Calculated volume per atom and density of elemental crystals

This page collects calculated volume per atom and density for 13 elemental crystals. The calculations used HISS as implemented in the unnamed code.

```
crystal  structure  volume per atom (Å³)  density (g/cm³)
Nb           Fd-3m                  18.5              8.4
Rh          I4/mmm                  13.7             12.5
Ta           Fd-3m                  18.5             16.3
Rh             fcc                  13.4             12.8
Ti             hcp                  17.1              4.7
Ru             hcp                  13.0             12.9
Ir          I4/mmm                  14.3             22.3
Fe             hcp                   9.4              9.9
Nb             bcc                  17.8              8.6
Nb             hcp                  18.4              8.4
Pt          I4/mmm                  15.1             21.4
C          diamond                   5.5              3.6
Al             hcp                  16.2              2.8
```

- No clear trend connects the density with the volume per atom here.
- Density relates directly to mass and volume per atom. Dividing the mean atomic mass in u by the volume per atom in Å³ and multiplying by 1.6605 yields the density in g/cm³.
- The mean volume per atom is 18.2 Å³ for the 3 crystals that contain niobium and 13.6 Å³ for all others.